## Density and volume per atom across a set of crystals of space group Pmmm

We calculated the density and volume per atom of 6 crystals of space group Pmmm with PET-OMat-S, running the calculations in UPET 0.3.1. The table gathers the results. Unlike the other values, the mean atomic mass is simply worked out from the formula of each crystal.

| crystal | density (g/cm³) | volume per atom (Å³) | mean atomic mass (u) |
|---|---|---|---|
| Cs2SnPbICl5 | 3.763 | 39.539 | 89.6 |
| TiAl3Ru2 | 6.336 | 14.457 | 55.2 |
| Ba2LaCu3O7 | 6.427 | 14.233 | 55.1 |
| HfNb3O8 | 6.503 | 12.453 | 48.8 |
| CoNi8Ru3 | 9.864 | 11.667 | 69.3 |
| Ta3NbC4 | 12.582 | 11.281 | 85.5 |

Here the order by volume per atom is the exact reverse of the order by density, for every crystal in the table. Start by finding the ends of the range. Ta3NbC4 has the highest density in the table, 12.582 g/cm³, and Cs2SnPbICl5 has the lowest density, 3.763 g/cm³.